For 12 crystals that contain tin, the table gives the density, formation energy and mean nearest-neighbour distance as calculated with MACE-MPA-0 in MACE 0.3.16. The mean atomic mass needs no calculation, since the formula fixes it.

```
crystal	structure	mean atomic mass (u)	density (g/cm³)	formation energy (eV/atom)	mean nearest-neighbour distance (Å)
Al2SnPbO6	R3	47.59	6.95	-2.21	1.9850
ZrSn3O8	P3m1	47.95	2.61	-1.86	1.9491
Ti2SnPbO6	Fm-3m	51.76	6.93	-2.39	2.1426
MgSnS2	Pmm2	51.78	3.96	-0.84	2.6693
Si2Ge3Sn	I-4m2	65.46	4.55	0.07	2.4631
Ba2SrHf4SnO12	I4/mmm	69.35	7.92	-3.29	2.2508
SiGe4Sn	P2_1	72.89	4.92	0.03	2.4658
NiCu4PdSn2	Pmm2	82.09	9.44	-0.12	2.6466
NiCuPdSn	Pmn2_1	86.84	9.92	-0.23	2.6696
Ga4Sn3Pb	I-42m	105.28	7.12	0.08	2.8819
SnPbSeS	R3m	109.24	6.57	-0.48	2.9873
SnBi	Cmce	163.84	8.99	0.05	3.2222
```

Of all crystals in the table, SnBi has the largest mean nearest-neighbour distance (3.2222 Å) and ZrSn3O8 the smallest (1.9491 Å). The table shows a tendency for mean nearest-neighbour distance and mean atomic mass to rise together. Compare MgSnS2 with Ba2SrHf4SnO12: MgSnS2 has the larger mean nearest-neighbour distance, 2.6693 Å against 2.2508 Å, while its mean atomic mass of 51.78 u is lower than the 69.35 u of Ba2SrHf4SnO12. The calculations do not establish that each crystal can be made, and a few of them exist only on paper.